Calculated maximum gap near the Fermi level, change in volume per atom and distance to the site's neighbours for iodine-doped crystals that contain sulfur

Here we look at 8 iodine-doped crystals that contain sulfur. The table shows their maximum gap near the Fermi level, change in volume per atom and distance to the site's neighbours. We calculated these values with PBE+D3(BJ), using GPAW.

```
crystal     crystal structure                     defect  max. gap near the Fermi level (eV)  change in volume (%)  mean distance to neighbours (Å)
SnSeS                   P-3m1  I-doped, cell of 24 atoms                               0.729                  3.52                             3.04
WMo3S8                   Pmm2  I-doped, cell of 24 atoms                               0.412                  3.48                             2.79
Sn4Se7S                    Pm  I-doped, cell of 24 atoms                               0.540                  3.03                             3.05
ZrHf3Se3S5                 Pm  I-doped, cell of 24 atoms                               0.413                  3.00                             2.93
WMoS4                   P-6m2  I-doped, cell of 24 atoms                               0.501                  2.95                             2.79
WMoSe2S2                 P3m1  I-doped, cell of 24 atoms                               0.340                  1.87                             2.79
Hf5Se2S8                P-3m1  I-doped, cell of 45 atoms                               0.237                  0.89                             2.95
Ga3InTe2S2               P3m1  I-doped, cell of 32 atoms                               0.319                 -0.12                             2.79
```

The maximum gap near the Fermi level is largest for I-doped SnSeS. Its value is 0.729 eV. The maximum gap near the Fermi level is smallest for I-doped Hf5Se2S8. Its value is 0.237 eV. A pattern appears when we sort by maximum gap near the Fermi level. As the maximum gap near the Fermi level becomes larger, the change in volume per atom mostly becomes larger. Some crystals may break the pattern. Take I-doped WMoS4 and I-doped WMo3S8 as a counterexample. Their maximum gap near the Fermi level values are 0.501 eV and 0.412 eV. Their change in volume per atom values are 2.95 % and 3.48 %. So I-doped WMoS4 has the larger maximum gap near the Fermi level, but its change in volume per atom is smaller.